## Computed values of formation energy and volume per atom: crystals that contain selenium

Listed below are 11 crystals that contain selenium with their formation energy and volume per atom, as obtained from PBEsol calculations in VASP.

```
crystal	structure	formation energy (eV/atom)	volume per atom (Å³)
Zn2Cd2Te2SeS	Pm	-0.4702	27.1
Hg3SnTe2Se2	Pmmm	-0.1654	25.8
ZnSnSeS	P3m1	-0.4509	25.1
La4Se3SO2	Pmc2_1	-2.6240	24.2
Mg7Se3S4	R3m	-1.3232	24.0
BeSnSeS	P3m1	-0.5143	23.6
Mg5SeS4	I-4m2	-1.3692	23.2
Zn4TeSe2S	Pm	-0.6014	22.9
MgCd3Se4	Cmmm	-0.6528	21.9
PtSe	NiAs type	-0.0742	18.3
Ti5Se2S2	C2/m	-1.2773	16.6
```

The volume per atom is largest for Zn2Cd2Te2SeS (27.1 Å³) and smallest for Ti5Se2S2 (16.6 Å³). A relation between volume per atom and formation energy cannot be made out from these values. Among the 3 crystals that contain tellurium, the volume per atom averages 25.3 Å³. The other crystals average 22.1 Å³.